The mean nearest-neighbour distance and net spin moment per atom of crystals of space group Pm-3m

This table lists the mean nearest-neighbour distance and net spin moment per atom of 7 crystals of space group Pm-3m. All values were calculated with r2SCAN in the unnamed code.

| crystal | mean nearest-neighbour distance (Å) | net moment per atom (μB) |
|---|---|---|
| GdB6 | 1.83 | 0.988 |
| EuB6 | 1.87 | 0.981 |
| Co3InN | 2.07 | 0.656 |
| ErRh3C | 2.24 | 0.603 |
| Sr3NiO4 | 2.49 | 0.250 |
| Zr3VO8 | 2.14 | 0.083 |
| Ca3VSe4 | 2.90 | 0.000 |

In this set, Ca3VSe4 has the largest mean nearest-neighbour distance: 2.90 Å. GdB6 lies at the other end, with 1.83 Å. A rough rule holds in this set. A larger mean nearest-neighbour distance tends to come with a smaller net spin moment per atom. Treat it as a tendency only. The trend does not hold for every pair. Compare ErRh3C with Zr3VO8. The mean nearest-neighbour distance of ErRh3C is 2.24 Å, that of Zr3VO8 is 2.14 Å. But the net spin moment per atom of ErRh3C is larger, at 0.603 μB against 0.083 μB.